## Computed density and mean nearest-neighbour distance of crystals of two elements

This memo covers 11 crystals of two elements. For each one the table gives density and mean nearest-neighbour distance, as calculated with r2SCAN in VASP 6.6.1.

| crystal | density (g/cm³) | mean nearest-neighbour distance (Å) |
|---|---|---|
| V4N5 (I4/m) | 5.591 | 1.959 |
| SiSn (I-4m2) | 5.655 | 2.767 |
| YRh (CsCl type) | 7.966 | 2.961 |
| BiO2 (C2/c) | 9.328 | 2.114 |
| TaZn3 (Cu3Au type) | 10.635 | 2.751 |
| TaB2 (P6_3/mmc) | 11.486 | 1.955 |
| ThBi3 (Cu3Au type) | 11.721 | 3.504 |
| TaGe (rock salt) | 11.727 | 2.618 |
| GaAu (P4/nmm) | 12.590 | 2.578 |
| WMo2 (CdI2 type) | 13.243 | 2.730 |
| CdAu (Pmma) | 13.611 | 2.914 |

The largest mean nearest-neighbour distance in the table belongs to ThBi3, at 3.504 Å, and the smallest to TaB2, at 1.955 Å. We could not find any clear link between density and mean nearest-neighbour distance in these results. Although ThBi3 and TaGe nearly match in density, at 11.721 g/cm³ and 11.727 g/cm³, they are well apart in mean nearest-neighbour distance, at 3.504 Å and 2.618 Å.